Below are 9 crystals of space group Im-3 that contain arsenic with their lattice parameter a and net spin moment per atom outside the frozen 4f shells. The values come from PBE calculations in VASP 6.6.1.

| crystal | a (Å) | net moment per atom, without frozen 4f (μB) |
|---|---|---|
| SmNi4As12 | 8.50 | 0.00 |
| HoMn4As12 | 8.46 | 0.29 |
| TbNi4As12 | 8.49 | 0.00 |
| HoFe4As12 | 8.33 | 0.05 |
| ErFe4As12 | 8.33 | 0.05 |
| ErNi4As12 | 8.48 | 0.00 |
| PrFe4As12 | 8.36 | 0.04 |
| ErCo4As12 | 8.37 | 0.00 |
| NdFe4As12 | 8.35 | 0.04 |

The mean lattice parameter a is 8.49 Å over the 3 crystals that contain nickel and 8.37 Å over the remainder. There is a general tendency for the net spin moment per atom outside the frozen 4f shells to decrease as the lattice parameter a increases. The tendency does not hold for HoMn4As12 and NdFe4As12. Although HoMn4As12 has the larger lattice parameter a of the two (8.46 Å, 8.35 Å), its net spin moment per atom outside the frozen 4f shells of 0.29 μB is larger than the 0.04 μB of NdFe4As12.